### Maximum gap near the Fermi level and distance to the site's neighbours of point defects in crystals that contain sulfur, calculated values

I calculated the maximum gap near the Fermi level and distance to the site's neighbours of 8 point defects in crystals that contain sulfur with rVV10 in the unnamed code. The results are in the table.

| crystal | crystal structure | defect | max. gap near the Fermi level (eV) | mean distance to neighbours (Å) |
|---|---|---|---|---|
| GeSnS3 | P2_1/c | Se-doped, cell of 40 atoms | 1.15 | 2.4377 |
| Sb2S3 | Pnma | As-doped, cell of 40 atoms | 0.92 | 2.7577 |
| SnS2 | P6_3mc | 12.5% Hf | 0.39 | 2.5969 |
| HfS2 | CdI2 type | Er-doped, cell of 27 atoms | 0.61 | 2.6902 |
| Zr2Sn2SeS7 | P3m1 | 3.57% Br | 0.24 | 2.8471 |
| Ge8Se7S | Pm | 6.25% Ga | 0.61 | 2.6402 |
| MoS2 | P6_3/mmc | Br-doped, cell of 24 atoms | 0.48 | 2.6905 |
| WS2 | P6_3/mmc | Er-doped, cell of 24 atoms | 0.24 | 2.5934 |

Of the crystals in the table, Zr2Sn2SeS7 with 3.57% Br has the largest distance to the site's neighbours, 2.8471 Å, and Se-doped GeSnS3 the smallest distance to the site's neighbours, 2.4377 Å. The distance to the site's neighbours does not follow the maximum gap near the Fermi level in any clear way in this set.